For 12 crystals that contain germanium, we calculated the band gaps using HSE03 as implemented in VASP, and the results are collected here. We used structures previously relaxed at the r2SCAN level. The mean atomic mass is not a calculated result but follows directly from the formula.

| crystal | structure | mean atomic mass (u) | band gap (eV) |
|---|---|---|---|
| Hf2Ge | I4/mcm | 143.2 | 0.0 |
| PtRuSiGe | P2_1 | 99.2 | 0.0 |
| Ge2BiSbS5 | Cm | 70.7 | 0.6 |
| ZnCu2GeTeSe3 | P1 | 78.7 | 0.8 |
| SiGe | zinc blende | 50.4 | 1.0 |
| Sc2Ge2Te4S | Cm | 86.4 | 1.3 |
| MnGeO3 | R-3 | 35.1 | 3.3 |
| LaNbSiGeO8 | I-4m2 | 38.4 | 3.5 |
| GeSnO4 | P321 | 42.6 | 3.7 |
| Zr2SiGeO8 | Imm2 | 34.3 | 3.9 |
| TiGeO4 | P321 | 30.7 | 5.2 |
| Sc2SiGeO7 | Cm | 27.5 | 6.1 |

For the 6 crystals that contain oxygen, the band gap averages 4.3 eV. The other crystals average 0.6 eV. Crystals with a higher mean atomic mass tend to have a smaller band gap.

The trend does not hold for Sc2Ge2Te4S and Ge2BiSbS5. Although Sc2Ge2Te4S has the higher mean atomic mass (86.4 u versus 70.7 u), its band gap of 1.3 eV is larger than the 0.6 eV of Ge2BiSbS5. We see the same departure for GeSnO4 compared with MnGeO3. The mean atomic mass is higher for GeSnO4 (42.6 u against 35.1 u), yet the band gap is larger for GeSnO4 (3.7 eV against 3.3 eV).